**Calculated maximum atomic spin moment and gap between filled and empty levels for tantalum-doped crystals**

I calculated the maximum atomic spin moment and gap between filled and empty levels of 18 tantalum-doped crystals with r2SCAN. The program used was GPAW. The results are collected in the table.

```
crystal    crystal structure                      defect  max. spin moment of an atom (μB)  gap between filled and empty levels (eV)
InP              zinc blende  Ta-doped, cell of 32 atoms                              1.06                                      0.29
K2WO4                   C2/m  Ta-doped, cell of 28 atoms                              0.40                                      0.44
SiGeO4                  Cmmm  Ta-doped, cell of 24 atoms                              0.72                                      0.76
Zr3GeO8                I-42m  Ta-doped, cell of 24 atoms                              0.65                                      0.34
HfSiC2                   R3m  Ta-doped, cell of 28 atoms                              0.10                                      0.00
MgTiO3                   R3c  Ta-doped, cell of 40 atoms                              0.16                                      0.00
Ba2ZnWO6               Fm-3m  Ta-doped, cell of 40 atoms                              0.06                                      0.00
ZrO2                P4_2/nmc  Ta-doped, cell of 24 atoms                              0.70                                      0.09
SrWO4                 I4_1/a  Ta-doped, cell of 24 atoms                              0.15                                      0.00
HfWO5                     Cc  Ta-doped, cell of 28 atoms                              0.42                                      0.65
Hf2SiGeO8                I-4  Ta-doped, cell of 24 atoms                              0.76                                      1.38
OsSb2                   Pnnm  Ta-doped, cell of 24 atoms                              0.49                                      0.00
Hf2Si3C5                 R3m  Ta-doped, cell of 30 atoms                              0.17                                      0.00
ZrHfTi2O8                 P2  Ta-doped, cell of 24 atoms                              0.34                                      0.00
ZrGeO4                I4_1/a  Ta-doped, cell of 24 atoms                              0.74                                      0.73
Cs2ZrI6                Fm-3m  Ta-doped, cell of 36 atoms                              0.73                                      0.00
Zr3HfO8                I-42m  Ta-doped, cell of 48 atoms                              0.71                                      0.32
MgZnMo2O8                 P2  Ta-doped, cell of 24 atoms                              0.09                                      0.00
```

The table spans values of the maximum atomic spin moment from 0.06 μB to 1.06 μB. The top value is found for Ta-doped InP. The bottom value is found for Ta-doped Ba2ZnWO6. The maximum atomic spin moment and the gap between filled and empty levels seem to rise together. There may be exceptions to this. One exception can be seen when Ta-doped Cs2ZrI6 is compared with Ta-doped K2WO4. Ta-doped Cs2ZrI6 has the larger maximum atomic spin moment, 0.73 μB against 0.40 μB. But its gap between filled and empty levels is smaller, 0.00 eV against 0.44 eV. Ta-doped InP and Ta-doped SiGeO4 are another exception. Ta-doped InP has the larger maximum atomic spin moment, with 1.06 μB against 0.72 μB. Still, its gap between filled and empty levels of 0.29 eV is smaller than the 0.76 eV of Ta-doped SiGeO4. I split the table into two groups. The 4 crystals that contain germanium have a mean maximum atomic spin moment of 0.72 μB. For the rest, the mean is 0.40 μB. The maximum atomic spin moment of Ta-doped SiGeO4 (0.72 μB) is almost equal to that of Ta-doped Cs2ZrI6 (0.73 μB). Yet the gap between filled and empty levels differs clearly, with 0.76 eV for Ta-doped SiGeO4 and 0.00 eV for Ta-doped Cs2ZrI6.